Surface energy and work function of films with (10-10) faces

Below are 16 films with (10-10) faces. For each, the table gives surface energy and work function as calculated with PBEsol in VASP.

| crystal | crystal structure | film | surface energy (J/m²) | work function (eV) |
|---|---|---|---|---|
| CoRh(10-10) | R-3m | 5.3 Å | 2.63 | 4.77 |
| CaCdPb(10-10) | P-62m | 13.3 Å | 0.80 | 3.26 |
| NbN(10-10) | NiAs type | 7.5 Å | 2.33 | 4.19 |
| TaN(10-10) | NiAs type | 7.7 Å | 2.49 | 4.00 |
| NbCu(10-10) | NiAs type | 3.4 Å | 2.30 | 3.11 |
| TaMoN2(10-10) | P-3m1 | 7.5 Å | 2.35 | 4.45 |
| Al3Cu(10-10) | P-3m1 | 9.7 Å | 0.77 | 4.10 |
| YSc2N3(10-10) | P-3m1 | 8.5 Å | 3.14 | 3.67 |
| AlAg(10-10) | R-3m | 6.7 Å | 0.97 | 4.34 |
| CdAuSn2(10-10) | P-3m1 | 15.6 Å | 0.60 | 4.19 |
| In2BiTe3(10-10) | P-3m1 | 7.7 Å | 0.37 | 4.17 |
| Al2Cu(10-10) | P-3m1 | 7.4 Å | 1.16 | 4.15 |
| TiNbC2(10-10) | R-3m | 4.5 Å | 4.27 | 4.17 |
| MgAl(10-10) | R-3m | 4.4 Å | 0.89 | 3.92 |
| In5Sn(10-10) | R32 | 9.9 Å | 0.41 | 3.99 |
| Pb5Sb(10-10) | R32 | 6.9 Å | 0.33 | 3.67 |

Surface energy ranges from 0.33 J/m² for Pb5Sb(10-10) to 4.27 J/m² for TiNbC2(10-10). There is no clear link between work function and surface energy here. The mean surface energy is 2.97 J/m² over the 3 crystals that contain niobium. Over the others it is 1.30 J/m².